## Crystals of space group Cm that contain tellurium: density and volume per atom

The density and volume per atom given here for 10 crystals of space group Cm that contain tellurium came from PBEsol calculations run in VASP. The mean atomic mass in the table was not a result of the calculations but followed from the formula.

| crystal | density (g/cm³) | volume per atom (Å³) | mean atomic mass (u) |
|---|---|---|---|
| Ca2Sn2Te3Se3 | 5.259 | 29.6 | 93.7 |
| Cd4TeSe2S | 5.539 | 28.8 | 95.9 |
| SbAs3Te5Se | 6.441 | 27.4 | 106.3 |
| GeSnSb2Te3Se2 | 6.139 | 29.3 | 108.4 |
| BiAs3Te3 | 7.145 | 27.1 | 116.6 |
| Ge2Bi2Te3SeS | 6.740 | 28.9 | 117.5 |
| In2Te3 | 5.798 | 35.1 | 122.5 |
| Hg6TeSe2S3 | 7.810 | 28.1 | 132.1 |
| Cd4Hg3Te6Se | 6.716 | 33.5 | 135.4 |
| CdPbTe2 | 7.946 | 30.0 | 143.7 |

The density ranged from 5.259 g/cm³ for Ca2Sn2Te3Se3 to 7.946 g/cm³ for CdPbTe2. In most pairs of crystals, the one with the higher mean atomic mass also had the higher density. Not every pair followed it. In2Te3 had a higher mean atomic mass than SbAs3Te5Se (122.5 u against 106.3 u), but a density of 5.798 g/cm³, which was lower than the 6.441 g/cm³ of SbAs3Te5Se. Since density is the mean atomic mass divided by the volume per atom, In2Te3 can be less dense than SbAs3Te5Se despite its heavier atoms. Its atoms take up more room: 35.1 Å³ against 27.4 Å³.